**Crystals of three elements: density and degree of spin polarisation near the Fermi level**

This table lists the density and degree of spin polarisation near the Fermi level of 11 crystals of three elements, which I calculated with RPBE in SIESTA. Unlike the other columns, the mean atomic mass needs no calculation beyond the formula.

```
crystal         structure  mean atomic mass (u)  density (g/cm³)  degree of spin polarisation (%)
BaIrO3   cubic perovskite                 75.51              9.1                               26
NiAg2O2              R-3m                 61.29              7.9                               72
TiTaO4               Cmmm                 48.80              7.0                               70
CoNiO2               R-3m                 37.41              6.5                              100
NbCrO4               Cmmm                 34.82              5.2                               99
TiAl2Ag           Heusler                 52.43              5.1                               45
VMnO4                Cmmm                 28.31              4.7                               86
VCrO4                Cmmm                 27.82              4.6                              100
TiVO4                Cmmm                 27.13              4.3                              100
ZrCoF6              Fm-3m                 33.02              3.2                              100
ZrCrF6              Fm-3m                 32.15              3.0                              100
```

Crystals with a higher mean atomic mass mostly have a lower degree of spin polarisation near the Fermi level. CoNiO2 has a higher mean atomic mass than VMnO4 (37.41 u against 28.31 u), yet its degree of spin polarisation near the Fermi level is higher (100 % against 86 %). For the 3 crystals that contain chromium, the degree of spin polarisation near the Fermi level averages 100 %, against 75 % for the remaining ones.